## Density of states near the Fermi level, density and mean nearest-neighbour distance across crystals of three elements, computed values

Each of the 15 crystals of three elements in the table was calculated with PBE in GPAW, and the columns give the density of states near the Fermi level, density and mean nearest-neighbour distance that came out.

| crystal | DOS within 0.2 eV of the Fermi level (states/eV per atom) | density (g/cm³) | mean nearest-neighbour distance (Å) |
|---|---|---|---|
| Mn2Co3Ni3 (P4mm) | 1.4 | 8.6 | 2.4943 |
| TaVIr2 (P4/mmm) | 0.9 | 17.1 | 2.6907 |
| YCo2Ge2 (I4/mmm) | 0.7 | 7.4 | 2.4860 |
| GaCd3N (Pm-3m) | 0.6 | 7.0 | 2.5071 |
| TaVRe2 (P2/m) | 0.6 | 16.4 | 2.6747 |
| Ru2TeC (Pmn2_1) | 0.6 | 9.1 | 2.1524 |
| Zr3Ta3Pb4 (Amm2) | 0.5 | 12.2 | 2.9096 |
| K2AuF4 (C2/m) | 0.5 | 4.5 | 2.3601 |
| ZrTiN (Pmn2_1) | 0.5 | 5.9 | 2.1519 |
| Ti2Al3Ru3 (P-4m2) | 0.5 | 6.8 | 2.6699 |
| Ta2Al3Ru3 (Pmmm) | 0.5 | 10.2 | 2.6658 |
| MnAuSb (half-Heusler) | 0.5 | 9.2 | 2.7938 |
| Nb2SiN3 (P-3m1) | 0.4 | 7.2 | 2.0607 |
| CuAg2Bi (P3m1) | 0.4 | 9.9 | 2.7771 |
| Sc3RuC4 (Immm) | 0.4 | 5.1 | 1.8836 |

A larger mean nearest-neighbour distance is usually found in the crystals with a higher density, although not in every case. Compare Ru2TeC with Ti2Al3Ru3. Although Ru2TeC has a higher density (9.1 g/cm³ versus 6.8 g/cm³), its mean nearest-neighbour distance is smaller (2.1524 Å versus 2.6699 Å). Averaged over the 4 crystals that contain tantalum, the density is 14.0 g/cm³. For the remaining crystals the average is 7.3 g/cm³.